Comparing volume per atom and Fermi velocity among crystals of space group P4/mmm

For 11 crystals of space group P4/mmm, the volume per atom and Fermi velocity were computed with PBE. The program used was VASP 6.6.1. The table summarises the results.

| crystal | volume per atom (Å³) | mean Fermi velocity (×10⁵ m/s) |
|---|---|---|
| Hf3Mn | 19.00 | 2.87 |
| La2AlCu | 26.00 | 3.21 |
| ScTa | 20.25 | 3.22 |
| V2SiN | 11.78 | 3.36 |
| AlCu2Ir | 13.13 | 4.26 |
| CuScO2 | 10.74 | 5.07 |
| Al3Co | 14.19 | 5.76 |
| CdSnSe2 | 25.59 | 7.01 |
| AlSnAsSe | 23.03 | 9.43 |
| InCu2Sb | 18.86 | 9.50 |
| CuAgAu2 | 16.41 | 10.67 |

The volume per atom ranges from 10.74 Å³ for CuScO2 to 26.00 Å³ for La2AlCu. Knowing the Fermi velocity of a crystal in this table does not allow a reliable guess at its volume per atom.